# Computed work function and density of states near the Fermi level for films with (010) faces

The table lists the work function and density of states near the Fermi level of 6 films with (010) faces, as calculated with PBEsol in CP2K. Structural relaxation had been carried out separately, with LDA, prior to these calculations.

```
crystal,crystal structure,film,work function (eV),DOS within 0.2 eV of the Fermi level (states/eV per atom)
RbKRe4As4(010),C2/m,4.0 Å,4.1,0.98
WMo2(010),Cmmm,13.2 Å,5.0,0.67
TiSi2(010),Fddd,10.2 Å,4.8,0.52
CaSn(010),Cmcm,22.6 Å,2.6,0.47
LiMg2Sn(010),Cm,8.1 Å,3.8,0.22
Si4Ge3C(010),Cm,7.3 Å,4.9,0.21
```

No clear relation between the density of states near the Fermi level and the work function is seen in this table. The density of states near the Fermi level is highest for RbKRe4As4(010) and lowest for Si4Ge3C(010), with values of 0.98 states/eV per atom and 0.21 states/eV per atom respectively.